## Change in volume per atom and distance to the site's neighbours of boron-doped crystals: calculated values

We calculated the change in volume per atom and distance to the site's neighbours of 9 boron-doped crystals with CHGNet 0.3.0, running the chgnet package, and the values are set out in the table below.

```
crystal       crystal structure                     defect  change in volume (%)  mean distance to neighbours (Å)
Ba3SiO5                  I4/mcm  B-doped, cell of 72 atoms                  -0.9                            1.515
Si3N4                     I-43d  B-doped, cell of 28 atoms                  -3.0                            1.618
Mg4Si2GeSnN8                 P1  B-doped, cell of 32 atoms                  -2.3                            1.643
WSiC2                       R3m  B-doped, cell of 28 atoms                  -0.5                            1.870
SiC                          Pm  B-doped, cell of 24 atoms                   1.7                            1.954
TaSi4C5                    P3m1  B-doped, cell of 40 atoms                   0.7                            2.016
Si3Ge                      P2/m  B-doped, cell of 32 atoms                  -2.6                            2.107
Si                         Cmcm  B-doped, cell of 36 atoms                  -2.4                            2.111
Si7Ge3                      R3m  B-doped, cell of 30 atoms                  -3.0                            2.121
```

The 3 crystals that contain carbon had a mean change in volume per atom of 0.6 %, the others one of -2.4 %. No clear relation between the distance to the site's neighbours and the change in volume per atom appeared in this table.